Table of distance to the site's neighbours, maximum gap near the Fermi level and change in volume per atom for a set of indium-doped crystals

The table below lists the distance to the site's neighbours, maximum gap near the Fermi level and change in volume per atom of 11 indium-doped crystals, all calculated with r2SCAN in VASP.

```
crystal,crystal structure,defect,mean distance to neighbours (Å),max. gap near the Fermi level (eV),change in volume (%)
KAlSiO4,P31c,"In-doped, cell of 42 atoms",2.007,4.6,4.5
AlN,wurtzite,"In-doped, cell of 36 atoms",2.102,4.3,2.5
ZrHfO4,Pban,"In-doped, cell of 24 atoms",2.113,4.4,1.6
HfZn2SnO6,R3,"In-doped, cell of 40 atoms",2.115,3.0,2.4
Si5GeSnC5,R3,"In-doped, cell of 24 atoms",2.160,1.3,3.8
SiGe3,C2/m,"In-doped, cell of 32 atoms",2.563,0.4,1.9
AlGa2As3,P6_3mc,"In-doped, cell of 36 atoms",2.603,1.1,1.3
Li2CdGeSe4,I-42m,"In-doped, cell of 40 atoms",2.646,1.6,0.9
Cd2TeSe,R3m,"In-doped, cell of 28 atoms",2.764,0.7,1.3
Cd4TeSe3,P3m1,"In-doped, cell of 32 atoms",2.786,0.7,1.1
Cd2HgTe3,Pm,"In-doped, cell of 24 atoms",2.871,0.3,1.5
```

The largest maximum gap near the Fermi level belongs to In-doped KAlSiO4 and the smallest maximum gap near the Fermi level to In-doped Cd2HgTe3, with 4.6 eV and 0.3 eV respectively. As a rule, though not without exceptions, a crystal with a larger distance to the site's neighbours in this table has a smaller maximum gap near the Fermi level. An exception to this trend shows up with In-doped Li2CdGeSe4 and In-doped SiGe3. Although In-doped Li2CdGeSe4 has the larger distance to the site's neighbours of the two (2.646 Å against 2.563 Å), its maximum gap near the Fermi level is larger, at 1.6 eV against 0.4 eV. The mean maximum gap near the Fermi level is 4.0 eV among the 3 crystals that contain oxygen and 1.3 eV among the rest.